**Crystals of the CdI2 type: volume per atom and lattice parameter c from calculation**

Using UPET at the PET-OMAD-S level, the volume per atom and lattice parameter c were worked out for 17 crystals of the CdI2 type, as the table shows.

```
crystal  volume per atom (Å³)  c (Å)
SrPb2                  33.796  4.939
SnTe2                  29.868  5.689
HfTe2                  28.980  6.659
PdTe2                  23.755  4.916
RhTe2                  23.287  5.218
In2Au                  22.505  6.303
Al2In                  19.498  7.264
Ag2Cl                  18.443  5.902
Ta2Nb                  17.647  2.865
LiSi2                  17.479  4.140
NbW2                   16.233  2.764
NbRe2                  15.448  2.734
Cu2Pt                  12.825  6.251
Ag2H                   12.020  4.840
LiCu2                  11.819  6.345
Li2F                   11.583  4.961
MnCo2                   9.972  5.938
```

Knowing the lattice parameter c of a crystal here said little about its volume per atom.